Calculations with PBEsol in the unnamed plane-wave code give the change in volume per atom, substitution energy and distance to the site's neighbours listed below for 14 point defects in crystals that contain copper.

| crystal | crystal structure | defect | change in volume (%) | substitution energy (eV) | mean distance to neighbours (Å) |
|---|---|---|---|---|---|
| InCu7O4 | C2/m | F-doped, cell of 24 atoms | −1.836 | 0.20 | 2.0656 |
| Cu2PS4 | I-42m | As-doped, cell of 56 atoms | 0.399 | 0.97 | 2.2109 |
| ZnCuO2 | P3m1 | Cl-doped, cell of 36 atoms | 3.396 | 0.65 | 2.3765 |
| Cu4SnP10 | R3m | Se-doped, cell of 30 atoms | 0.213 | 0.76 | 2.3984 |
| Ca3Zn2Cu2P4 | P-3m1 | Sb-doped, cell of 33 atoms | 2.667 | 1.03 | 2.4918 |
| CuAsS | Pnma | Cl-doped, cell of 24 atoms | 1.714 | 0.41 | 2.5091 |
| CuSbS2 | Pnma | Ag-doped, cell of 32 atoms | −1.024 | 1.08 | 2.5121 |
| GaCuSiSe4 | I-4 | Cd-doped, cell of 35 atoms | 1.247 | 0.90 | 2.6060 |
| Cu2HgSiTe4 | I-42m | Bi-doped, cell of 32 atoms | 0.449 | 0.99 | 2.6756 |
| InCuTe2 | I-42d | Ag-doped, cell of 32 atoms | 1.409 | 0.06 | 2.7213 |
| CuAu | P4/mmm | Ag-doped, cell of 32 atoms | −0.070 | 0.23 | 2.7272 |
| CuInS2 | P-4m2 | Br-doped, cell of 32 atoms | 2.702 | 1.04 | 2.7636 |
| InCuSe2 | I-42d | Ca-doped, cell of 32 atoms | 4.175 | −1.77 | 2.7756 |
| CuAu5Sn6 | C2/m | Ga-doped, cell of 36 atoms | 0.483 | 0.38 | 2.8088 |

The distance to the site's neighbours and the substitution energy show no clear relation in this table. The substitution energy ranges from −1.77 eV for Ca-doped InCuSe2 to 1.08 eV for Ag-doped CuSbS2. The mean substitution energy is −0.12 eV for the 4 crystals that contain indium and 0.74 eV for the others. Although the distance to the site's neighbours of Br-doped CuInS2 (2.7636 Å) is close to that of Ca-doped InCuSe2 (2.7756 Å), their substitution energy differs clearly: 1.04 eV against −1.77 eV.

Only neutral defects are treated here, and the energies assume that atoms are exchanged with the pure elements.